## Table of mean nearest-neighbour distance, density, band gap and formation energy for crystals of space group P3m1 that contain lead

Unnamed-code calculations with r2SCAN gave the mean nearest-neighbour distance, density, band gap and formation energy of the 7 crystals of space group P3m1 that contain lead tabulated below.

| crystal | mean nearest-neighbour distance (Å) | density (g/cm³) | band gap (eV) | formation energy (eV/atom) |
|---|---|---|---|---|
| Cd2Pb2Te3Se | 2.90 | 5.86 | 1.55 | -0.46 |
| Pb2TeSe | 3.01 | 6.41 | 1.33 | -0.44 |
| Zn3PbS4 | 2.39 | 4.88 | 0.96 | -0.81 |
| Zn5PbTe5S | 2.61 | 5.68 | 0.43 | -0.52 |
| Si7PbC8 | 1.90 | 4.63 | 0.36 | -0.01 |
| Si7Pb5 | 2.54 | 6.05 | 0.00 | 0.40 |
| Si11Pb | 2.37 | 3.33 | 0.00 | 0.12 |

As a rule, the band gap is smaller where the formation energy is higher. Cd2Pb2Te3Se and Zn3PbS4 run against the tendency. Cd2Pb2Te3Se has the higher formation energy, -0.46 eV/atom against -0.81 eV/atom, yet the larger band gap, 1.55 eV against 0.96 eV. Likewise, the formation energy of Pb2TeSe is higher than that of Zn5PbTe5S (-0.44 eV/atom against -0.52 eV/atom), while its band gap is larger (1.33 eV against 0.43 eV). Mean band gap: 0.12 eV for the 3 crystals that contain silicon, 1.07 eV for the rest.